Table of lattice parameter a, elastic constant C11 and Young's modulus for crystals of space group I-42d

I ran PET-OMat-S calculations in UPET for 14 crystals of space group I-42d. The table gives their lattice parameter a, elastic constant C11 and Young's modulus.

```
crystal  a (Å)  C11 (GPa)  Young's modulus (GPa)
BeSiAs2   5.37     128.64                    133
CuSiP2    5.32     100.10                     41
CuGeP2    5.39      95.17                     58
ZnGeAs2   5.75      90.89                     93
CuInS2    5.57      82.89                     66
CdSnP2    5.98      80.78                     75
InCuSe2   5.86      69.05                     54
GaAgSe2   6.06      68.29                     49
Ga2SnTe   6.28      52.05                     49
In2GeTe   6.47      49.57                     47
LiInS2    5.76      49.54                     45
LiInSe2   6.05      40.57                     35
LiGaTe2   6.40      39.93                     37
LiInTe2   6.55      28.24                     23
```

BeSiAs2 has the highest elastic constant C11 in the table, at 128.64 GPa. LiInTe2 has the lowest, at 28.24 GPa. Lattice parameter a and elastic constant C11 mostly move in opposite directions. Where the lattice parameter a is larger, the elastic constant C11 is usually lower.

Compare GaAgSe2 with LiInS2. GaAgSe2 has the larger lattice parameter a of the two, 6.06 Å against 5.76 Å. Its elastic constant C11 is still higher, 68.29 GPa against 49.54 GPa. The mean elastic constant C11 is 39.57 GPa for the 4 crystals that contain lithium. It is 81.74 GPa for all others. Moving one element down its group, we get LiInS2 49.54 GPa, LiInSe2 40.57 GPa, LiInTe2 28.24 GPa. The elastic constant C11 is lower at each step.